Given: the outward shift of the neighbours and defect formation energy of 9 indium vacancies, as calculated with PBE in the unnamed code.

```json
[
  {"crystal": "Y2InTl5", "crystal structure": "I4/mmm", "defect": "In vacancy, cell of 31 atoms", "mean outward shift of neighbours (Å)": 0.0, "defect formation energy (eV)": 0.7},
  {"crystal": "Al2GaInO6", "crystal structure": "R3", "defect": "In vacancy, cell of 39 atoms", "mean outward shift of neighbours (Å)": 0.1, "defect formation energy (eV)": 7.5},
  {"crystal": "GaIn2As3", "crystal structure": "Cm", "defect": "In vacancy (site 3 of 4), cell of 35 atoms", "mean outward shift of neighbours (Å)": -0.3, "defect formation energy (eV)": 2.9},
  {"crystal": "AlGa3In2N6", "crystal structure": "P3m1", "defect": "In vacancy (site 1 of 2), cell of 35 atoms", "mean outward shift of neighbours (Å)": 0.1, "defect formation energy (eV)": 5.4},
  {"crystal": "ScInO3", "crystal structure": "R32", "defect": "In vacancy, cell of 39 atoms", "mean outward shift of neighbours (Å)": 0.2, "defect formation energy (eV)": 7.8},
  {"crystal": "AlGaIn4N6", "crystal structure": "Cm", "defect": "In vacancy (site 1 of 4), cell of 35 atoms", "mean outward shift of neighbours (Å)": 0.2, "defect formation energy (eV)": 5.7},
  {"crystal": "BaSrIn2O5", "crystal structure": "Cc", "defect": "In vacancy (6-fold site), cell of 35 atoms", "mean outward shift of neighbours (Å)": 0.2, "defect formation energy (eV)": 7.2},
  {"crystal": "InAgSe2", "crystal structure": "I-42d", "defect": "In vacancy, cell of 31 atoms", "mean outward shift of neighbours (Å)": -0.1, "defect formation energy (eV)": 3.4},
  {"crystal": "Y2ScInN4", "crystal structure": "I4/mmm", "defect": "In vacancy, cell of 31 atoms", "mean outward shift of neighbours (Å)": 0.1, "defect formation energy (eV)": 3.7}
]
```

The highest defect formation energy belongs to the In vacancy in ScInO3, at 7.8 eV, and the lowest defect formation energy to the In vacancy in Y2InTl5, at 0.7 eV. Where the outward shift of the neighbours is larger, the defect formation energy tends to be higher as well. The In vacancy in AlGaIn4N6 breaks this tendency: its outward shift of the neighbours is larger than that of the In vacancy in Al2GaInO6 (0.2 Å against 0.1 Å), yet its defect formation energy is lower (5.7 eV against 7.5 eV).

The defects are neutral, and their energies are for atoms exchanged with the pure elements.